For 17 crystals that contain indium, I calculated the Young's modulus and Debye temperature with PBE as implemented in the unnamed code. The results are collected in the following table.

| crystal | Young's modulus (GPa) | elastic Debye temperature (K) |
|---|---|---|
| Al3In3Sb2AsP3 (Pmm2) | 76.6 | 292.3 |
| InAs (zinc blende) | 63.1 | 230.7 |
| Ga3InN4 (P3m1) | 212.6 | 522.0 |
| Cr3InN4 (Pm-3m) | 304.8 | 652.4 |
| Al3In3SbAs2P3 (Pm) | 81.6 | 308.8 |
| AlInSbP (R3m) | 74.0 | 282.2 |
| InSb (wurtzite) | 47.9 | 186.4 |
| InAgS2 (I-42d) | 43.7 | 210.8 |
| AlInAsP (P3m1) | 85.0 | 322.6 |
| Al5InN6 (P31m) | 266.5 | 752.7 |
| ScAl3In2N6 (Cm) | 182.1 | 546.2 |
| In2PO5 (P-1) | 110.3 | 398.7 |
| Al2In3P5 (R3m) | 92.4 | 354.0 |
| In3AsN2 (I-4m2) | 75.0 | 260.6 |
| In6SbAs3P2 (Cm) | 63.7 | 236.0 |
| InPb (R-3m) | 22.5 | 102.9 |
| Al3InO6 (R3) | 275.4 | 724.1 |

There is a general tendency for the Young's modulus to be higher when the Debye temperature is higher. The tendency does not hold for Al5InN6 and Cr3InN4. The Debye temperature of Al5InN6 is higher (752.7 K, against 652.4 K for Cr3InN4). Its Young's modulus is lower (266.5 GPa, against 304.8 GPa). The mean Debye temperature is 546.8 K among the 5 crystals that contain nitrogen and 304.1 K among the others.